# Maximum gap near the Fermi level and maximum atomic spin moment of point defects in crystals that contain oxygen

Values of maximum gap near the Fermi level and maximum atomic spin moment for 14 point defects in crystals that contain oxygen follow. They were calculated with r2SCAN in the unnamed plane-wave code.

```
crystal	crystal structure	defect	max. gap near the Fermi level (eV)	max. spin moment of an atom (μB)
TiO2	C222_1	Ti vacancy, cell of 35 atoms	1.5	0.74
LiO	P6_3/mmc	close pair of Co dopants, cell of 72 atoms	0.5	1.76
Ta3NbN4O4	Cm	25% C	1.2	0.37
Nb2O5	C2/c	Cu-doped, cell of 42 atoms	1.7	1.08
Ge2N2O	Cmc2_1	In-doped, cell of 40 atoms	2.9	0.26
CaSO4	Cmcm	Ag-doped, cell of 48 atoms	5.6	0.49
InHO2	Pmn2_1	F interstitial, cell of 33 atoms	1.7	0.31
ZnRh2O4	spinel	Rh vacancy, cell of 55 atoms	0.7	0.09
Y2O3	C2/m	Ta-doped, cell of 45 atoms	3.6	0.78
LaCuO2	R-3m	12.5% Cd	1.6	0.15
Y2Si2O7	C2/m	12.5% Ga	4.7	0.56
ZrO2	Pca2_1	25% Cd	3.3	0.57
SiO2	P3_221	4.17% Li	5.0	0.67
MgO	rock salt	3.7% Au	2.0	0.50
```

Here the maximum gap near the Fermi level says little about the maximum atomic spin moment.